**Calculated band gaps for crystals of space group P31m**

This log entry collects the band gaps of 11 crystals of space group P31m, calculated at the LDA level in Quantum ESPRESSO. Structures were relaxed beforehand with PBE. The mean atomic mass is not a calculated result but follows directly from the formula.

| crystal | mean atomic mass (u) | band gap (eV) |
|---|---|---|
| Cd6TeSe2S3 | 88.02 | 0.23 |
| HfAlN | 73.16 | 0.00 |
| Mg3Cd3Te2SeS3 | 70.04 | 0.76 |
| Al3In3SbAs3P2 | 69.49 | 0.39 |
| Si5Sn | 43.19 | 0.18 |
| AlGa5N6 | 38.30 | 2.09 |
| Si5Ge | 35.51 | 0.34 |
| TiAlN | 29.62 | 0.00 |
| Sc5AlN6 | 27.98 | 0.66 |
| Si5C | 25.41 | 0.00 |
| B6P5N | 19.48 | 0.86 |

Knowing the mean atomic mass of a crystal here says little about its band gap.